Point defects in crystals that contain tin and their calculated density of states near the Fermi level and distance to the site's neighbours

Table 1 gives calculated values of density of states near the Fermi level and distance to the site's neighbours for 15 point defects in crystals that contain tin. The calculations used r2SCAN and were run in the unnamed code.

| crystal | crystal structure | defect | DOS within 0.4 eV of the Fermi level (states/eV per atom) | mean distance to neighbours (Å) |
|---|---|---|---|---|
| Cu5AuSn2 | Amm2 | 25% Pb | 0.269 | 2.9047 |
| Au5Sn | R32 | 25% Rh | 0.366 | 2.8855 |
| LaNiAuSn2 | Cmme | Bi-doped, cell of 30 atoms | 0.393 | 2.8568 |
| AuSn | NiAs type | 6.25% Ga | 0.357 | 2.8565 |
| NiCuPd4Sn2 | Pmmm | 25% Pt | 0.376 | 2.7827 |
| SiGeSn2 | P3m1 | Bi-doped, cell of 32 atoms | 0.170 | 2.7685 |
| GeSn7 | P-43m | P-doped, cell of 32 atoms | 0.124 | 2.6774 |
| AuSnSb | P2_13 | Ge-doped, cell of 24 atoms | 0.381 | 2.6719 |
| HfGe2Sn | R3m | 12.5% As | 0.240 | 2.6643 |
| GaCu6Sn | P-6m2 | Zn-doped, cell of 48 atoms | 0.270 | 2.6450 |
| Si5Ge5SnC | Pm | Sb-doped, cell of 24 atoms | 0.112 | 2.6314 |
| SiSn | Cm | 12.5% Ga | 0.148 | 2.4827 |
| NiCu2SnSe4 | I-4 | Ga-doped, cell of 32 atoms | 0.641 | 2.4396 |
| Ti2SnC | P6_3/mmc | V-doped, +1.6% biaxial strain in the (0001) plane, cell of 32 atoms | 0.513 | 2.0843 |
| SnC | P3m1 | O-doped, cell of 24 atoms | 0.086 | 1.4744 |

Knowing the density of states near the Fermi level of a crystal in this table says little about its distance to the site's neighbours. A mean density of states near the Fermi level of 0.470 states/eV per atom is found for the 3 crystals that contain nickel. The other crystals give a mean of 0.253 states/eV per atom. The density of states near the Fermi level ranges from 0.086 states/eV per atom for O-doped SnC to 0.641 states/eV per atom for Ga-doped NiCu2SnSe4.